### Table of density of states near the Fermi level, maximum zone-centre phonon frequency without LO shift and mean nearest-neighbour distance for elemental crystals

The following 11 elemental crystals were calculated with r2SCAN, using VASP 6.6.1. For each crystal the table shows the density of states near the Fermi level, maximum zone-centre phonon frequency without LO shift and mean nearest-neighbour distance.

```
crystal  structure  DOS within 0.2 eV of the Fermi level (states/eV per atom)  max. phonon at Γ, no LO shift (cm⁻¹)  mean nearest-neighbour distance (Å)
Be             hcp                                                      0.064                                721.66                               2.2096
Al            Ia-3                                                      0.637                                360.33                               2.5613
Rh             hcp                                                      1.613                                245.39                               2.6791
Co        P6_3/mmc                                                      0.701                                242.39                               2.4695
Sc             hcp                                                      1.928                                236.23                               3.2303
Nb          P6/mmm                                                      0.940                                198.94                               2.6595
Pd            R-3m                                                      2.261                                192.97                               2.7573
Ag        P6_3/mmc                                                      0.266                                168.61                               2.8995
Au        P6_3/mmc                                                      0.276                                135.07                               2.8904
In        I4_1/amd                                                      0.527                                112.88                               3.0761
In        P6_3/mmc                                                      0.398                                112.07                               3.3313
```

Crystals with a larger mean nearest-neighbour distance mostly have a lower maximum zone-centre phonon frequency without LO shift, though this is a tendency and not a strict rule. Compare Sc with Au. Although Sc has the larger mean nearest-neighbour distance (3.2303 Å versus 2.8904 Å), its maximum zone-centre phonon frequency without LO shift of 236.23 cm⁻¹ is higher than the 135.07 cm⁻¹ of Au. Looking at the mean nearest-neighbour distance column, the largest value is 3.3313 Å for In (P6_3/mmc) and the smallest is 2.2096 Å for Be.